Computed effective hole mass, density and effective electron mass of selected crystals that contain lead

For 11 crystals that contain lead, the effective hole mass, density and effective electron mass were calculated with PBE, using VASP, and are summarised in the table.

| crystal | structure | hole mass (mₑ) | density (g/cm³) | electron mass (mₑ) |
|---|---|---|---|---|
| SiPbC2 | R3m | 0.24 | 7.49 | 0.266 |
| ZrPbSeO2 | P4/mmm | 0.19 | 7.03 | 0.142 |
| MgZnPb2Te4 | Cm | 0.68 | 6.04 | 0.195 |
| Ca3PbF8 | Pm-3m | 2.32 | 4.43 | 1.110 |
| Zr2SnPbO6 | Pmm2 | 0.60 | 6.73 | 0.363 |
| PbSe | P6_3/mmc | 0.26 | 6.46 | 0.228 |
| CdPbSe2 | R-3m | 0.47 | 7.43 | 0.199 |
| K2PbBr6 | P4/mnc | 1.43 | 3.89 | 0.427 |
| SiGe2PbO8 | P3 | 3.32 | 3.63 | 0.755 |
| PbSbPO6 | P312 | 0.69 | 6.29 | 0.389 |
| CdPb2Cl6 | I4/mmm | 1.99 | 4.83 | 0.356 |

A higher density mostly goes with a smaller effective hole mass. An exception is seen for SiPbC2 and ZrPbSeO2: SiPbC2 has the higher density of the two (7.49 g/cm³ against 7.03 g/cm³), yet its effective hole mass is larger (0.24 mₑ against 0.19 mₑ). At the ends of the range of the density stand SiPbC2 (7.49 g/cm³) and SiGe2PbO8 (3.63 g/cm³).

Slightly larger volumes than measured, and thus slightly lower densities, are usually obtained with PBE.